Density of states near the Fermi level, substitution energy and change in volume per atom in copper-doped crystals, computed values

The table lists density of states near the Fermi level, substitution energy and change in volume per atom for 13 copper-doped crystals, all calculated at the PBEsol level with the unnamed plane-wave code.

```
crystal     crystal structure                                                             defect  DOS within 0.4 eV of the Fermi level (states/eV per atom)  substitution energy (eV)  change in volume (%)
NiSi2                fluorite                                         Cu-doped, cell of 24 atoms                                                      0.304                     1.857                 1.607
AlPt                    P2_13                                         Cu-doped, cell of 32 atoms                                                      0.128                     1.334                −0.360
CoNiPt2Si4                 Pm                                         Cu-doped, cell of 32 atoms                                                      0.265                     1.329                 0.621
Ta2Si                  I4/mcm                                         Cu-doped, cell of 24 atoms                                                      0.581                     1.313                −0.175
CdSe                rock salt                                         Cu-doped, cell of 32 atoms                                                      0.229                     1.225                −0.679
La2GaIn                P4/mmm                                         Cu-doped, cell of 32 atoms                                                      0.759                     1.094                −0.520
AlCo                CsCl type                                         Cu-doped, cell of 32 atoms                                                      0.515                     1.077                 0.919
Al3Ni2                  P-3m1                                         Cu-doped, cell of 45 atoms                                                      0.266                     0.813                 0.364
Ni3S4                   Fd-3m                                         Cu-doped, cell of 28 atoms                                                      0.608                     0.586                 1.083
MnNi                   P4/mmm                                         Cu-doped, cell of 36 atoms                                                      0.910                     0.298                 0.445
Ni8Ge                  I4/mmm                                         Cu-doped, cell of 27 atoms                                                      1.436                     0.170                 0.304
FeCo3Ni3Pt              P-4m2                                         Cu-doped, cell of 32 atoms                                                      1.082                     0.125                 0.238
Li4TiNb3                 R-3m  Cu-doped, −1% biaxial strain in the (111) plane, cell of 32 atoms                                                      0.671                    −1.137                −0.262
```

The density of states near the Fermi level ranges from 0.128 states/eV per atom for Cu-doped AlPt to 1.436 states/eV per atom for Cu-doped Ni8Ge. A higher substitution energy tends to come with a lower density of states near the Fermi level in this set. Not every pair fits. Cu-doped NiSi2 has 1.857 eV for the substitution energy and Cu-doped CdSe has 1.225 eV, but the density of states near the Fermi level of Cu-doped NiSi2 (0.304 states/eV per atom) is higher than that of Cu-doped CdSe (0.229 states/eV per atom). Splitting the table, the 3 crystals that contain aluminium give a mean density of states near the Fermi level of 0.303 states/eV per atom, and the remaining ones 0.684 states/eV per atom.

For these neutral defects, energies are taken with atoms exchanged with the pure elements.